Here are 11 crystals that contain copper, each with its density and formation energy. The numbers come from calculations with PBE, run in SIESTA 5.4.2.

| crystal | structure | density (g/cm³) | formation energy (eV/atom) |
|---|---|---|---|
| Sr2CuWSe6 | Fm-3m | 5.761 | −0.714 |
| Al2CoCu | Heusler | 5.848 | −0.362 |
| Al6Cu5Pt | Pmmm | 6.792 | −0.316 |
| Li2InCu | Heusler | 5.112 | −0.130 |
| BaGaCuH6 | F-43m | 4.258 | −0.121 |
| CuPd2Sn | P-6m2 | 8.775 | −0.076 |
| CoCu3 | P-6m2 | 8.891 | 0.084 |
| Cd4CuAs3 | P-6m2 | 6.938 | 0.122 |
| CoCu2Sn | Pmmn | 9.096 | 0.135 |
| CdCuSi | P6_3/mmc | 6.518 | 0.238 |
| Cu5Ir | R-3m | 10.629 | 0.451 |

The density is highest for Cu5Ir (10.629 g/cm³) and lowest for BaGaCuH6 (4.258 g/cm³). There is a clear tendency here. The formation energy is usually higher when the density is higher. Compare Al2CoCu with BaGaCuH6. The density is 5.848 g/cm³ for Al2CoCu and 4.258 g/cm³ for BaGaCuH6. The formation energy is −0.362 eV/atom for Al2CoCu and −0.121 eV/atom for BaGaCuH6. So Al2CoCu has the higher density but the lower formation energy.